Computed density and volume per atom for crystals of space group P3m1 that contain carbon

For 11 crystals of space group P3m1 that contain carbon, the table gives density and volume per atom as calculated with PBE in GPAW 26.7.0. Unlike the other columns, the mean atomic mass comes from the formula, not from the calculations.

| crystal | density (g/cm³) | mean atomic mass (u) | volume per atom (Å³) |
|---|---|---|---|
| Ti3Al2Mo3C4 | 5.9 | 44.45 | 12.481 |
| TaSi4C5 | 5.2 | 35.33 | 11.360 |
| Ta2NbCN2 | 12.3 | 82.47 | 11.112 |
| Si3Ge3Sn2C2 | 4.8 | 56.36 | 19.673 |
| Ta2Mo2CN3 | 11.8 | 75.98 | 10.657 |
| Li3LaSeC | 4.3 | 41.79 | 16.081 |
| Si3GeC2 | 3.8 | 30.15 | 13.202 |
| VGaC2 | 4.8 | 36.17 | 12.548 |
| Sn3C | 6.3 | 92.04 | 24.315 |
| Nb3VC2 | 7.3 | 58.95 | 13.367 |
| HfV5CN5 | 7.5 | 42.94 | 9.464 |

Of the crystals in the table, Ta2NbCN2 has the highest density, 12.3 g/cm³, and Si3GeC2 the lowest density, 3.8 g/cm³. The mean atomic mass and the density tend to rise together: a crystal whose mean atomic mass is higher usually has a higher density. Si3Ge3Sn2C2 runs against this: its mean atomic mass is higher than that of HfV5CN5 (56.36 u against 42.94 u), yet its density, 4.8 g/cm³, is lower than the 7.5 g/cm³ of HfV5CN5. In Si3Ge3Sn2C2 the atoms are heavier than in HfV5CN5, yet Si3Ge3Sn2C2 is less dense. The larger volume per atom accounts for this: 19.673 Å³ for Si3Ge3Sn2C2 against 9.464 Å³ for HfV5CN5, and density is mean atomic mass over volume per atom.